Here we look at 8 crystals that contain silicon. Their band gaps, given in the table, come from calculations with MS2 carried out in VASP. Before these calculations, the structures were relaxed with PBEsol, a different method. The mean atomic mass is fixed by the formula, so it is not among the calculated results.

\begin{tabular}{lrrr}
\hline
crystal & structure & mean atomic mass (u) & band gap (eV) \\
\hline
PdPtSi & P-62m & 109.9 & 0.000 \\
TiSiO4 & Fmmm & 23.3 & 3.828 \\
Ni2SiGe & Pmn2\_1 & 54.5 & 0.000 \\
Si3Ge3N8 & Pm & 29.6 & 3.640 \\
Cr2MoSi6 & C222 & 40.9 & 0.630 \\
BaAlSiH & P3m1 & 48.4 & 0.906 \\
Ti2SiGe & Pmmm & 49.1 & 0.000 \\
Ti5NiSi2B & Amm2 & 40.6 & 0.000 \\
\hline
\end{tabular}

The band gap and the mean atomic mass tend to move in opposite directions: where the band gap is larger, the mean atomic mass is usually lower. BaAlSiH and Ti5NiSi2B go against this tendency. BaAlSiH has the larger band gap (0.906 eV against 0.000 eV), yet its mean atomic mass is higher: 48.4 u against 40.6 u.